Below are 6 films with (100) faces with their density of states near the Fermi level and work function. The values come from r2SCAN calculations in VASP. Structural relaxation had been carried out beforehand with PBEsol.

```
crystal        crystal structure   film  DOS within 0.2 eV of the Fermi level (states/eV per atom)  work function (eV)
NbVN2(100)                  Imm2  4.3 Å                                                      0.794                3.85
BaCo2Ge2(100)             I4/mmm  9.9 Å                                                      0.723                3.74
LaNi2Ge2(100)             I4/mmm  8.3 Å                                                      0.626                3.94
ZrTiSi2(100)              Pmn2_1  3.7 Å                                                      0.596                4.05
Hf2Si3Ge(100)                 C2  6.6 Å                                                      0.473                4.10
CuAg2Sn(100)              Pmn2_1  6.9 Å                                                      0.313                4.50
```

- The work function tends to fall as the density of states near the Fermi level rises.
- The tendency does not hold for NbVN2(100) and BaCo2Ge2(100). Although NbVN2(100) has the higher density of states near the Fermi level of the two (0.794 states/eV per atom, 0.723 states/eV per atom), its work function of 3.85 eV is larger than the 3.74 eV of BaCo2Ge2(100).
- The extremes of work function are CuAg2Sn(100) with 4.50 eV and BaCo2Ge2(100) with 3.74 eV.